For 17 point defects in crystals that contain copper, the table gives the change in volume per atom and substitution energy. These are calculated values, obtained with PET-OMat-S in UPET.

```
crystal     crystal structure                                                                defect  change in volume (%)  substitution energy (eV)
Cu2O                    Pn-3m                                            Sn-doped, cell of 24 atoms                  4.89                     0.098
ZnCu                     R-3m                                            Al-doped, cell of 32 atoms                  0.19                    -0.142
CuAsS                    Pnma                                            Cl-doped, cell of 24 atoms                  1.94                     0.149
Al3Cu                   P-3m1                                            Ga-doped, cell of 36 atoms                  0.19                     0.126
SrCuP                P6_3/mmc                                            Si-doped, cell of 24 atoms                  1.30                     1.610
Mg2CuAgAs2              P-4m2                                             P-doped, cell of 24 atoms                 -1.02                    -0.042
Mg2ZnCu3                 R-3m                                            Cd-doped, cell of 24 atoms                  2.36                     0.636
Rb5CuSe3                P-62m                                            Te-doped, cell of 27 atoms                  1.96                     0.184
Al7Cu                    P2/m                                            Pb-doped, cell of 32 atoms                  3.80                     1.586
CoCuSi4                  R-3m  Ge-doped, +4.5% biaxial strain in the (0001) plane, cell of 24 atoms                  0.58                     0.326
NiCu                   P4/mmm                                            Zn-doped, cell of 32 atoms                  0.46                    -0.588
CuS2                     Pa-3                                            Mn-doped, cell of 24 atoms                 -1.85                    -1.397
SrMgCuSb2                P3m1                                            Ge-doped, cell of 30 atoms                 -1.32                     0.944
CuAu                   P4/mmm                                            Mn-doped, cell of 32 atoms                  0.65                     0.039
Cr2CuSe4               spinel                                            Ga-doped, cell of 28 atoms                  2.19                    -0.789
CdCu2SnTe4              I-42m                                            Ag-doped, cell of 32 atoms                  1.45                     0.002
AlCuO2                   R-3m                                            Si-doped, cell of 28 atoms                 -0.90                     2.250
```

The change in volume per atom is largest for Sn-doped Cu2O, with 4.89 %, and smallest for Mn-doped CuS2, with -1.85 %. We see no clear trend linking the change in volume per atom to the substitution energy in this set. These are neutral defects, and the energies assume that atoms are exchanged with the pure elements.